Calculations with AM05, run in Quantum ESPRESSO, supplied the net spin moment per atom and density of states near the Fermi level of the 14 crystals that contain cobalt collected in the table below. The crystal structures used here had previously been brought to equilibrium with PBEsol. The mean atomic mass does not come from the calculations at all but simply from the composition in the formula.

```
crystal,structure,net moment per atom (μB),mean atomic mass (u),DOS within 0.2 eV of the Fermi level (states/eV per atom)
Co3RuSi4,R3,0.00,48.8,0.730
Ti3Co3SiGe2,P-62m,0.00,54.9,0.827
Fe2CoNiB4,Pm,0.14,34.1,0.551
FeCoB2,Amm2,0.18,34.1,0.700
Fe2CoCuB4,Imm2,0.18,34.7,0.529
Ba2CoCu2Se2O2,I4/mmm,0.24,72.3,0.421
CoCu3,Cmmm,0.35,62.4,0.701
CrGaCo2,Heusler,0.76,59.9,1.091
CoCu,P4/nmm,0.76,61.2,0.952
CoNiPt2,R3m,0.78,126.9,1.121
Co3Ni3Pd,R3,1.07,65.6,1.037
ScCo5,P6/mmm,1.17,56.6,1.430
FeCo3,Cu3Au type,1.73,58.2,1.294
FeCo,R-3m,2.04,57.4,1.154
```

The 3 crystals in the table that contain boron have a mean net spin moment per atom of 0.17 μB, compared with 0.81 μB for the rest. As a rule, crystals with a higher density of states near the Fermi level here also have a larger net spin moment per atom, though the pattern is not without exceptions. The comparison between Co3RuSi4 and Ba2CoCu2Se2O2 breaks the pattern. The density of states near the Fermi level is 0.730 states/eV per atom for Co3RuSi4 and 0.421 states/eV per atom for Ba2CoCu2Se2O2, but the net spin moment per atom of Co3RuSi4, 0.00 μB, is smaller than the 0.24 μB found for Ba2CoCu2Se2O2.